Calculated distance to the site's neighbours, change in volume per atom and density of states near the Fermi level for point defects in crystals that contain zinc

The table below contains 8 point defects in crystals that contain zinc. For each of them it gives the distance to the site's neighbours, change in volume per atom and density of states near the Fermi level, which were calculated with PBE using Quantum ESPRESSO.

\begin{tabular}{lrrrrr}
\hline
crystal & crystal structure & defect & mean distance to neighbours (Å) & change in volume (\%) & DOS within 0.4 eV of the Fermi level (states/eV per atom) \\
\hline
Zn & hcp & 2.78\% Cd & 2.8682 & 2.895 & 0.20 \\
ZnCu & CsCl type & In-doped, cell of 32 atoms & 2.6625 & 1.988 & 0.26 \\
MgZn & P6\_3/mmc & 16.7\% Al & 2.7181 & 1.756 & 0.35 \\
ZnGeAsP & R3m & 25\% Al & 2.4445 & 1.175 & 0.23 \\
Zn3Cu3P4 & P-43m & 12.5\% S & 2.4779 & 0.911 & 0.37 \\
LaZn2 & cubic Laves & 25\% Al & 2.8322 & 0.857 & 0.63 \\
ZnIr2Si2 & P-3m1 & 25\% Ge & 2.4876 & 0.775 & 0.34 \\
TiZnNiCu & P4mm & 25\% Fe & 2.7392 & -0.770 & 0.75 \\
\hline
\end{tabular}

There is a tendency, with some exceptions, for the density of states near the Fermi level to be lower in crystals where the change in volume per atom is larger. Compare Zn3Cu3P4 with 12.5% S with ZnIr2Si2 with 25% Ge. Although Zn3Cu3P4 with 12.5% S has the larger change in volume per atom (0.911 %, against 0.775 % for ZnIr2Si2 with 25% Ge), its density of states near the Fermi level of 0.37 states/eV per atom is higher than the 0.34 states/eV per atom of ZnIr2Si2 with 25% Ge. Of all crystals in the table, Zn with 2.78% Cd has the largest change in volume per atom (2.895 %) and TiZnNiCu with 25% Fe the smallest (-0.770 %).